**Change in volume per atom and distance to the site's neighbours for a set of point defects in crystals that contain molybdenum**

The table below lists the change in volume per atom and distance to the site's neighbours of 8 point defects in crystals that contain molybdenum. I calculate all values with r2SCAN+D3(BJ) in the unnamed plane-wave code.

```
crystal    crystal structure                      defect  change in volume (%)  mean distance to neighbours (Å)
TaMo3S8                P-6m2                     3.12% N                  −0.4                           2.0026
Mo3TeSeS4                 Cm   P-doped, cell of 45 atoms                  −0.9                           2.4050
NbMo3S8                 Pmm2                     6.25% P                  −0.5                           2.4090
NbMoS4                    Cm                      25% Ta                   0.1                           2.4423
MoS2                P6_3/mmc                      25% Hf                   5.4                           2.4848
WMoSe2S2                  Cm  Te-doped, cell of 36 atoms                   2.6                           2.6936
MoSe2               P6_3/mmc                      25% Au                   3.3                           2.7727
Mo3Ge                  Pm-3n                     16.7% W                   0.3                           2.8561
```

As a rule, though not a strict one, a crystal with a larger distance to the site's neighbours also has a larger change in volume per atom. Compare Mo3Ge with 16.7% W with MoS2 with 25% Hf. The distance to the site's neighbours is 2.8561 Å for Mo3Ge with 16.7% W and 2.4848 Å for MoS2 with 25% Hf. The change in volume per atom is 0.3 % and 5.4 %. So Mo3Ge with 16.7% W has the larger distance to the site's neighbours and yet the smaller change in volume per atom. The change in volume per atom is largest for MoS2 with 25% Hf, at 5.4 %, and smallest for P-doped Mo3TeSeS4, at −0.9 %.